Below are 11 crystals that contain lead with their band gaps. The values come from calculations with PBE, run in SIESTA 5.4.2. The structures were relaxed with r2SCAN before these calculations. The mean atomic mass is not a calculated result. It follows from the formula.

```
crystal	structure	mean atomic mass (u)	band gap (eV)
ZrNbPb2O6	Fm-3m	69.5	0.0
LaZrAlPbO6	F-43m	56.0	3.2
ZrHfPb2O6	Fm-3m	78.0	2.4
CaZrTiPbO6	F-43m	48.2	2.5
ScTaPb2O6	Amm2	73.6	2.9
MgPb3Se4	Pm-3m	120.2	0.0
PbZrO3	Cmcm	69.3	2.1
SrSn2PbO6	I-42m	62.8	1.4
CdPbSe2	I4/mcm	119.4	0.2
BaSrPb6	Fm-3m	183.5	0.0
GePb2C	Cm	124.8	0.0
```

The mean atomic mass and the band gap tend to run opposite. A higher mean atomic mass usually comes with a smaller band gap. ScTaPb2O6 and SrSn2PbO6 go against this. The mean atomic mass of ScTaPb2O6 is higher, 73.6 u against 62.8 u. Yet its band gap is larger, 2.9 eV against 1.4 eV.

The mean atomic mass of ZrNbPb2O6 (69.5 u) is close to that of PbZrO3 (69.3 u). The band gap, though, is 0.0 eV for ZrNbPb2O6 and 2.1 eV for PbZrO3. Crystals that contain oxygen, 7 of them, have a mean band gap of 2.1 eV. The remaining ones have a mean of 0.1 eV. The band gaps here are from PBE. They are usually smaller than measured gaps.